**Computed values for films with (101) faces: surface energy, work function and density of states near the Fermi level**

For each of 6 films with (101) faces, the table gives the surface energy, work function and density of states near the Fermi level as calculated with LDA in SIESTA 5.4.2.

| crystal | crystal structure | film | surface energy (J/m²) | work function (eV) | DOS within 0.2 eV of the Fermi level (states/eV per atom) |
|---|---|---|---|---|---|
| Hf2Si(101) | I4/mcm | 4.0 Å | 2.57 | 3.5 | 0.93 |
| Fe2B(101) | I4/mcm | 4.7 Å | 3.62 | 4.6 | 0.85 |
| CuO(101) | P4_2/mmc | 15.1 Å | 1.14 | 5.8 | 0.56 |
| PdPb2(101) | I4/mcm | 4.4 Å | 0.79 | 4.2 | 0.45 |
| AlNi(101) | CsCl type | 12.2 Å | 2.05 | 4.8 | 0.43 |
| BaRh2As2(101) | I4/mmm | 7.7 Å | 1.09 | 3.7 | 0.33 |

At 0.93 states/eV per atom, the density of states near the Fermi level of Hf2Si(101) is the highest in the table. The density of states near the Fermi level of BaRh2As2(101), at 0.33 states/eV per atom, is the lowest. The densities of states near the Fermi level and surface energies broadly rise together: crystals with a higher density of states near the Fermi level mostly show a higher surface energy. The tendency does not hold for Hf2Si(101) and Fe2B(101). Here the crystal with the higher density of states near the Fermi level, Hf2Si(101) (0.93 states/eV per atom against 0.85 states/eV per atom), has the lower surface energy (2.57 J/m² against 3.62 J/m²).